# Results for films that contain aluminium: ionisation energy, electron affinity and minimum direct gap

Here we look at 12 films that contain aluminium. For each one the table gives ionisation energy, electron affinity and minimum direct gap, calculated with LDA using GPAW 26.7.0. The atomic positions and cell shapes had already been relaxed with PBE. The present calculations start from those structures.

\begin{tabular}{lrrrrr}
\hline
crystal & crystal structure & film & ionisation energy (eV) & electron affinity (eV) & minimum direct gap (eV) \\
\hline
AlGa2As3(010) & Imm2 & 18.3 Å & 5.3 & 4.408 & 0.92 \\
YSc2AlN4(110) & – & 10 Å, Al at the surface & 5.0 & 4.644 & 0.33 \\
Al2SeS(100) & Pmn2\_1 & 3.7 Å & 5.8 & 3.683 & 2.23 \\
Al2PN(11-20) & R3m & 5.2 Å & 5.3 & 4.577 & 0.74 \\
AlAs(110) & zinc blende & 6.1 Å & 5.6 & 5.239 & 0.57 \\
AlInP2(11-20) & R3m & 4.0 Å & 5.8 & 3.802 & 2.09 \\
AlGaSbP(11-20) & R3m & 6.2 Å & 5.3 & 5.097 & 0.23 \\
KAlF4(100) & I-4m2 & 7.3 Å & 9.4 & 3.185 & 6.20 \\
GaAlN2(11-20) & P3m1 & 4.8 Å & 5.8 & 4.276 & 1.50 \\
ScAlN2(11-20) & R-3m & 9.2 Å & 4.1 & 3.213 & 1.32 \\
AlN(110) & zinc blende & 9.3 Å & 6.0 & 3.366 & 2.86 \\
AlGa2As2P(010) & Imm2 & 6.0 Å & 5.5 & 5.105 & 0.66 \\
\hline
\end{tabular}

- Sorting the rows by minimum direct gap reveals a pattern. Crystals whose minimum direct gap is larger tend to have an electron affinity that is smaller, though not in every case.
- Al2SeS(100) and ScAlN2(11-20) go against this tendency. Al2SeS(100) has the larger minimum direct gap of the two (2.23 eV and 1.32 eV), but its electron affinity of 3.683 eV is larger than that of ScAlN2(11-20), which is 3.213 eV.
- Of all the crystals here, KAlF4(100) has the largest minimum direct gap, with 6.20 eV. The smallest minimum direct gap is found for AlGaSbP(11-20), with 0.23 eV.